Band gap, minimum optical phonon frequency and maximum zone-centre phonon frequency without LO shift of crystals of space group C2/m

Listed below are 6 crystals of space group C2/m together with their band gap, minimum optical phonon frequency and maximum zone-centre phonon frequency without LO shift. The values come from rVV10 calculations performed in the unnamed plane-wave code. The mean atomic mass given in the table is derived from the composition alone.

| crystal | band gap (eV) | min. optical phonon at Γ (cm⁻¹) | mean atomic mass (u) | max. phonon at Γ, no LO shift (cm⁻¹) |
|---|---|---|---|---|
| PS2 | 0.8 | −216.07 | 31.7 | 488.0 |
| As2Se3 | 0.4 | 44.99 | 77.4 | 227.3 |
| ZrPtS4 | 0.4 | −110.38 | 69.1 | 329.7 |
| As2Te3 | 0.3 | 38.27 | 106.5 | 180.7 |
| PtSnSe2S2 | 0.2 | 78.36 | 89.3 | 297.0 |
| NiSbS3 | 0.0 | 58.58 | 55.3 | 273.1 |

In general, the band gap falls as the minimum optical phonon frequency rises, though not in every case. A case that does not fit is the comparison of As2Se3 (minimum optical phonon frequency 44.99 cm⁻¹, band gap 0.4 eV) with As2Te3 (minimum optical phonon frequency 38.27 cm⁻¹, band gap 0.3 eV), where the higher minimum optical phonon frequency is accompanied by a larger band gap. The band gap is largest for PS2 and smallest for NiSbS3, with values of 0.8 eV and 0.0 eV respectively. Any negative frequency listed in the table above represents an imaginary mode. Its presence means that the structure, as given, is not stable.